Table of calculated elastic constant C33 and bulk modulus for crystals that contain selenium

Calculations with r2SCAN+D4, carried out in the unnamed plane-wave code, provided the elastic constant C33 and bulk modulus of the 11 crystals that contain selenium given in the table. The mean atomic mass is not a calculated quantity. It follows directly from the chemical formula.

```
crystal,mean atomic mass (u),C33 (GPa),bulk modulus (GPa)
Al2SeS (P-6m2),41.25,30.6,31
CsSe2O6 (Fd-3m),42.98,259.0,136
Al2TeSe (P-6m2),65.13,27.7,26
Mg3Zn2CdSe6 (P31m),65.83,93.4,56
ZnSe (P4/nmm),72.18,18.9,25
Ga4TeSe2S (P3m1),74.56,29.7,30
InCuSe2 (P6_3/mmc),84.08,194.5,56
In2SeS (P-3m1),85.17,30.6,27
CdSe (P4/nmm),95.69,23.4,29
BiSbSe3 (R3m),113.53,33.0,32
Bi2Te2Se (R-3m),150.43,28.9,28
```

With 136 GPa, CsSe2O6 has the highest bulk modulus of all crystals in the table, whereas the bulk modulus of ZnSe is lowest, at 25 GPa. In general, a higher elastic constant C33 is accompanied by a higher bulk modulus. This trend is not followed by In2SeS and CdSe. For In2SeS, the elastic constant C33 is 30.6 GPa and the bulk modulus is 27 GPa, while for CdSe they are 23.4 GPa and 29 GPa. Thus the elastic constant C33 of In2SeS is higher, but its bulk modulus is lower.